**Density, minimum optical phonon frequency, volume per atom and maximum zone-centre phonon frequency without LO shift calculated for crystals of space group I4mm**

For 8 crystals of space group I4mm, the density, minimum optical phonon frequency, volume per atom and maximum zone-centre phonon frequency without LO shift are given in the following table. The values were obtained from calculations with SevenNet-l3i5 in SevenNet.

| crystal | density (g/cm³) | min. optical phonon at Γ (cm⁻¹) | volume per atom (Å³) | max. phonon at Γ, no LO shift (cm⁻¹) |
|---|---|---|---|---|
| TiTaNbN3 | 9.6 | 80.97 | 10.5 | 534.2 |
| YSc4Al2N7 | 4.4 | −236.80 | 11.4 | 780.2 |
| SrCeNiO4 | 6.3 | −108.81 | 13.3 | 634.3 |
| CrAlMo | 6.9 | 163.58 | 14.0 | 319.4 |
| HfSnPb2O6 | 9.3 | −84.65 | 14.4 | 758.4 |
| TiNbMo | 7.9 | 145.07 | 16.7 | 203.4 |
| TaSbO5 | 4.8 | −135.12 | 18.9 | 982.1 |
| TaVS5 | 2.9 | −152.67 | 31.9 | 486.0 |

Of all crystals in the table, TiTaNbN3 has the highest density, 9.6 g/cm³, while TaVS5 has the lowest density, 2.9 g/cm³. It can be seen that minimum optical phonon frequency and density mostly rise together: the crystals with a higher minimum optical phonon frequency usually have a higher density. The trend does not hold everywhere. Compared with TiTaNbN3, CrAlMo has a higher minimum optical phonon frequency (163.58 cm⁻¹ against 80.97 cm⁻¹), but its density is lower (6.9 g/cm³ against 9.6 g/cm³).

A negative entry in this phonon table should be read as an imaginary frequency. When an imaginary frequency is found, the structure is taken to be unstable in this form.